For 16 point defects in crystals that contain nitrogen, the maximum shift of a host atom, outward shift of the neighbours and defect formation energy were computed at the MACE-MPA-0 level with MACE. The table gives the results.

| crystal | crystal structure | defect | max. shift of a host atom (Å) | mean outward shift of neighbours (Å) | defect formation energy (eV) |
|---|---|---|---|---|---|
| Nb2WCN2 | Amm2 | Nb vacancy (next to 2 C and 4 N), cell of 29 atoms | 0.2 | 0.10 | 2.61 |
| In2SN | R-3m | S-on-N antisite, cell of 28 atoms | 0.2 | 0.24 | −1.15 |
| ScInN2 | P3m1 | Sc-on-In antisite (site 1 of 3), cell of 36 atoms | 0.1 | −0.04 | −4.44 |
| Zr2Hf3CN4 | Cm | Hf vacancy (site 2 of 3), cell of 29 atoms | 0.1 | 0.10 | 3.81 |
| AlGa2In3N6 | P31m | Ga-on-In antisite, cell of 36 atoms | 0.2 | −0.16 | −1.33 |
| Zr4C3N | Pm-3m | C vacancy, cell of 31 atoms | 0.1 | 0.09 | 1.14 |
| Zr3Hf3Al2N2 | Amm2 | Hf-on-Zr antisite (14-fold site), cell of 30 atoms | 0.1 | −0.02 | 0.04 |
| TaMoN2 | P-3m1 | Ta-on-Mo antisite, cell of 36 atoms | 0.1 | 0.00 | −1.59 |
| Al3Ga2InN6 | P3m1 | Ga-on-Al antisite (site 3 of 3), cell of 36 atoms | 0.1 | 0.05 | 1.84 |
| Si3Ge3N8 | P-6 | N-on-Ge antisite, cell of 28 atoms | 0.4 | −0.21 | 7.46 |
| AlGa5N6 | P3m1 | N vacancy (site 4 of 6), cell of 47 atoms | 0.1 | −0.07 | 3.47 |
| Sc3AlN4 | P4/mmm | Sc vacancy (site 2 of 2), cell of 31 atoms | 0.2 | 0.11 | 8.29 |
| LiMgN | Pnma | Mg-on-Li antisite, cell of 24 atoms | 0.1 | 0.04 | 0.15 |
| Ge3N4 | Fd-3m | N vacancy, cell of 27 atoms | 0.1 | −0.02 | 1.94 |
| ZrTiVN3 | P3m1 | Zr-on-V antisite, cell of 24 atoms | 0.1 | 0.08 | −0.83 |
| Si5GeN8 | I-4 | N vacancy (next to 3 Si), cell of 27 atoms | 0.1 | −0.04 | 4.32 |

Sorting the crystals by maximum shift of a host atom gives no recognizable pattern in the outward shift of the neighbours. No crystal in the table exceeds the outward shift of the neighbours of the S-on-N antisite in In2SN, and none falls below that of the N-on-Ge antisite in Si3Ge3N8. The mean outward shift of the neighbours is −0.09 Å for the 3 crystals that contain germanium and 0.04 Å for the remaining ones. Each defect is neutral, and its energy assumes atoms are exchanged with the pure elements.